# Volume per atom, elastic constant C11 and elastic constant C12 of crystals that contain aluminium

The table below gives volume per atom, elastic constant C11 and elastic constant C12 for 12 crystals that contain aluminium, calculated with MACE-MPA-0 using MACE. The mean atomic mass in the table is not a result of the calculations. It follows directly from the formula.

```
crystal,volume per atom (Å³),C11 (GPa),mean atomic mass (u),C12 (GPa)
AlGa2Bi3 (I-4m2),32.731,73.0,132.23,25.33
Al2GaPt2 (P3m1),16.307,222.8,102.77,104.03
AlIn5Pd3 (P3m1),21.804,104.2,102.26,58.44
LiAlTe2 (R3m),30.149,45.8,72.28,22.46
Al5CoW2 (P4/mmm),14.219,183.4,70.19,187.89
Al8Sb4As3P (R3m),25.928,104.4,59.91,41.35
Al5BAs6 (P3m1),22.079,122.5,49.60,62.88
TiAlNi2 (Heusler),12.710,189.3,48.06,139.61
Al2Ga2AsN3 (R3m),13.417,207.0,38.79,80.58
Al3BiO6 (R3),10.316,320.0,38.59,132.90
AlGa4N5 (R3m),11.471,323.6,37.59,89.89
LaAl2FeO6 (P4/mmm),10.556,252.2,34.47,145.76
```

The elastic constant C12 ranges from 22.46 GPa for LiAlTe2 to 187.89 GPa for Al5CoW2. As a rule, the elastic constant C12 is lower where the volume per atom is larger. This is a tendency, not a strict law. Al5CoW2 and Al3BiO6 go against this tendency. Al5CoW2 has the larger volume per atom of the two (14.219 Å³ against 10.316 Å³), yet its elastic constant C12 (187.89 GPa) is higher than that of Al3BiO6 (132.90 GPa). Compare Al2GaPt2 with Al2Ga2AsN3 as well: Al2GaPt2 has the larger volume per atom of the two, 16.307 Å³ against 13.417 Å³, and still its elastic constant C12, 104.03 GPa, is higher than the 80.58 GPa found for Al2Ga2AsN3.